# Young's modulus, mean nearest-neighbour distance and bulk modulus of crystals of space group Cmcm

Here are calculated values for 10 crystals of space group Cmcm, covering Young's modulus, mean nearest-neighbour distance and bulk modulus, obtained with PET-MAD-S 1.6 using UPET 0.3.1. Unlike the other columns, the mean atomic mass is simply worked out from the formula.

| crystal | Young's modulus (GPa) | mean nearest-neighbour distance (Å) | mean atomic mass (u) | bulk modulus (GPa) |
|---|---|---|---|---|
| NaBCl4 | 11.90 | 2.038 | 29.3 | 12 |
| CsSrCl3 | 22.78 | 3.012 | 65.4 | 19 |
| CsYZnTe3 | 32.98 | 2.930 | 111.7 | 21 |
| Na2AgSb | 38.02 | 2.941 | 68.9 | 24 |
| GaSb | 56.10 | 2.759 | 95.7 | 37 |
| Al6Cu2Ru | 99.35 | 2.507 | 43.3 | 104 |
| HfTiCu2Ge2 | 179.45 | 2.562 | 83.1 | 134 |
| YRe2GeC | 182.57 | 2.206 | 109.2 | 190 |
| TaSbO5 | 220.20 | 1.889 | 54.7 | 203 |
| GaWB | 365.52 | 2.168 | 88.1 | 231 |

Sorting the crystals by Young's modulus gives exactly the same order as sorting them by bulk modulus, without a single exception. The Young's modulus spans from 11.90 GPa for NaBCl4 up to 365.52 GPa for GaWB.